Here we compare 9 crystals of space group P-4m2 by their Young's modulus, density, transverse speed of sound and bulk modulus. Every value comes from a rev-vdW-DF2 calculation in CP2K 2026.2.

```
crystal  Young's modulus (GPa)  density (g/cm³)  transverse speed of sound (km/s)  bulk modulus (GPa)
Hg2SeS                      31            7.405                              1.23                  49
GaInN2                     179            6.368                              3.30                 144
SnC3                       258            6.114                              4.07                 192
GeC3                       521            5.156                              6.63                 248
Cd2SeS                      40            5.025                              1.69                  51
Zn2SeS                      75            4.629                              2.49                  65
GaAlN2                     273            4.627                              4.86                 182
Si2GeSn                    106            4.103                              3.26                  61
SiC3                       604            3.303                              8.97                 276
```

SiC3 has the highest transverse speed of sound in the table, 8.97 km/s, while Hg2SeS has the lowest, 1.23 km/s. Sorting by Young's modulus and sorting by transverse speed of sound give one and the same order here. On average, the transverse speed of sound comes to 6.56 km/s for the 3 crystals that contain carbon and to 2.81 km/s for the rest.